## Results for crystals of three elements: net spin moments per atom

Listed below are 9 crystals of three elements together with their net spin moments per atom. These quantities were computed with PBE, and the calculations were run in Quantum ESPRESSO. The calculations rest on crystal structures obtained beforehand by relaxation with PBEsol. The mean atomic mass given in the table is not a result of the calculations. It follows directly from the chemical formula.

<table>
<tr><th>crystal</th><th>structure</th><th>mean atomic mass (u)</th><th>net moment per atom (μB)</th></tr>
<tr><td>MnZnO3</td><td>I4/mcm</td><td>33.66</td><td>0.0</td></tr>
<tr><td>Fe2Co3Pt3</td><td>P4mm</td><td>109.22</td><td>1.5</td></tr>
<tr><td>ZrCrN2</td><td>P-6m2</td><td>42.81</td><td>0.4</td></tr>
<tr><td>ZnCo2Ni</td><td>P4/mmm</td><td>60.48</td><td>0.9</td></tr>
<tr><td>NbVO4</td><td>I-4m2</td><td>34.64</td><td>0.3</td></tr>
<tr><td>LiCo2O4</td><td>Imma</td><td>26.97</td><td>0.0</td></tr>
<tr><td>FeCoPt</td><td>Imm2</td><td>103.29</td><td>1.6</td></tr>
<tr><td>CoSnO3</td><td>R32</td><td>45.13</td><td>0.6</td></tr>
<tr><td>NiSO4</td><td>Cmcm</td><td>25.79</td><td>0.3</td></tr>
</table>

On average, the net spin moment per atom is 0.2 μB for the 5 crystals that contain oxygen and 1.1 μB for the others. As a rule, though with some deviations, the crystals whose net spin moment per atom is larger are also those whose mean atomic mass is higher. One deviation concerns NiSO4 and MnZnO3. The net spin moment per atom is larger for NiSO4, at 0.3 μB against 0.0 μB, but the mean atomic mass of NiSO4, 25.79 u, is lower than that of MnZnO3, 33.66 u.